The band gaps in this table belong to 6 crystals of space group Cmc2_1 and result from calculations with r2SCAN+D3(BJ) in VASP. A separate PBEsol relaxation fixed the crystal structures before this step. You do not need a calculation for the mean atomic mass, since the formula already gives it.

```
crystal   band gap (eV)  mean atomic mass (u)
Ba2PbBi2           0.29                 180.0
Ba2PbSb2           0.34                 145.1
Ba2PbAs2           0.40                 126.3
Ba2PbP2            0.48                 108.8
AlIn2N3            1.39                  49.8
Ga3AsP2            1.46                  57.7
```

Ga3AsP2 has the largest band gap in the table, 1.46 eV, and Ba2PbBi2 has the smallest, 0.29 eV. The band gap and the mean atomic mass mostly move in opposite directions: where the band gap is larger, the mean atomic mass is usually lower. Compare Ga3AsP2 and AlIn2N3: the band gap is 1.46 eV for Ga3AsP2 and 1.39 eV for AlIn2N3, while the mean atomic mass is 57.7 u and 49.8 u. So Ga3AsP2 has the larger band gap but a higher mean atomic mass. Down one group, the band gap falls steadily: Ba2PbP2 0.48 eV, Ba2PbAs2 0.40 eV, Ba2PbSb2 0.34 eV, Ba2PbBi2 0.29 eV.